### Computed formation energy and effective hole mass for crystals that contain cadmium

Here we look at 10 crystals that contain cadmium. For each one, the formation energy and effective hole mass were computed with PBEsol, using GPAW 26.7.0, and the results are collected in the table.

| crystal | formation energy (eV/atom) | hole mass (mₑ) |
|---|---|---|
| Mg2ZnCdO4 (P4mm) | −1.91 | 0.65 |
| MgAl4CdO8 (F-43m) | −2.74 | 1.06 |
| RbYCdAs2 (Cmc2_1) | −0.69 | 0.42 |
| MgZnCd2Te4 (Cm) | −0.48 | 0.25 |
| In2CdS4 (Ama2) | −0.59 | 0.44 |
| Mg3CdO4 (P-43m) | −2.21 | 1.48 |
| MgZn4CdO6 (C2) | −1.57 | 0.43 |
| Cd6TeSe2S3 (Cm) | −0.55 | 0.22 |
| MgCd3Te2Se2 (Pm) | −0.58 | 0.23 |
| MgZn4CdTe6 (C2) | −0.46 | 0.21 |

There is a tendency here, though not a strict law. A higher formation energy generally goes with a smaller effective hole mass. Not every pair follows this rule. MgZnCd2Te4 has a higher formation energy than Cd6TeSe2S3 (−0.48 eV/atom against −0.55 eV/atom), yet its effective hole mass is larger: 0.25 mₑ against 0.22 mₑ.

Calculations like these do not tell us whether all of these crystals can actually be made. Some of them exist only on paper.